We take 10 films that contain zinc and compare their mean nearest-neighbour distance and surface energy, calculated with PET-OMAD-S using UPET.

| crystal | crystal structure | film | mean nearest-neighbour distance (Å) | surface energy (J/m²) |
|---|---|---|---|---|
| Zn2TeS(11-20) | P3m1 | 8.1 Å | 2.3542 | 0.21 |
| Mg2Zn2Te3S(010) | Cm | 4.3 Å | 2.4446 | 0.27 |
| Zn2SeS(11-20) | R3m | 3.9 Å | 2.2781 | 0.35 |
| Zn2HgSeS2(100) | Imm2 | 5.9 Å | 2.3323 | 0.38 |
| ZnGeO3(001) | Pnma | 5.0 Å | 1.8570 | 1.14 |
| ZnBeO2(110) | I-42d | 6.1 Å | 1.6619 | 1.25 |
| ScZnAlPd(110) | F-43m | 9.0 Å | 2.6337 | 1.31 |
| TiZnPd2(110) | P4/mmm | 6.8 Å | 2.6081 | 1.36 |
| ZnPt(110) | P4/mmm | 6.1 Å | 2.6147 | 1.70 |
| Mg3ZnO4(11-20) | R-3m | 6.0 Å | 2.0015 | 2.05 |

Looking at mean nearest-neighbour distance, the range runs from 1.6619 Å for ZnBeO2(110) up to 2.6337 Å for ScZnAlPd(110). In this table, surface energy and mean nearest-neighbour distance show no clear relation.